### Computed values of band gaps for crystals that contain rubidium

We start with 15 crystals that contain rubidium. Their band gaps were calculated with r2SCAN+rVV10 in VASP 6.6.1, and the table shows the results. Keep in mind that a different method, PBEsol, was used to relax the crystal structures before these calculations were done. Unlike the other columns, the mean atomic mass needs no calculation of this kind, since it is fixed by the formula.

```
crystal               mean atomic mass (u)  band gap (eV)
RbLiTa2O6 (Pmm2)                      55.0            2.6
RbZr2PCl6 (P4/mmm)                    51.2            0.0
Rb2GeSnBr6 (P4/mmm)                   84.2            0.0
RbAgF3 (I4/mcm)                       50.1            0.0
Rb2Se (antifluorite)                  83.3            2.1
RbH (rock salt)                       43.2            3.2
Rb2WCl6 (Fm-3m)                       63.1            0.0
Rb4PdPtC4 (P-3m1)                     69.1            1.4
Rb2Ni3S4 (Fmmm)                       52.8            1.0
Rb2Pd3S4 (Fmmm)                       68.7            1.3
Rb2Pt3S4 (Fmmm)                       98.3            1.6
RbMg4ScAs4 (P2/m)                     52.7            0.7
Rb2TeBr3Cl3 (R3m)                     71.6            2.4
RbSO2F (P2_1/m)                       33.7            4.5
Rb2ScTlCl6 (Fm-3m)                    63.3            3.6
```

Compare Rb2Ni3S4 1.0 eV, Rb2Pd3S4 1.3 eV, Rb2Pt3S4 1.6 eV. These crystals differ in one element only, taken from successive periods of the same group, and each step down brings a rise in band gap. If you compare the band gap with the mean atomic mass crystal by crystal, no clear trend appears. Although the mean atomic mass is almost equal for Rb2GeSnBr6 (84.2 u) and Rb2Se (83.3 u), their band gap differs clearly, 0.0 eV against 2.1 eV.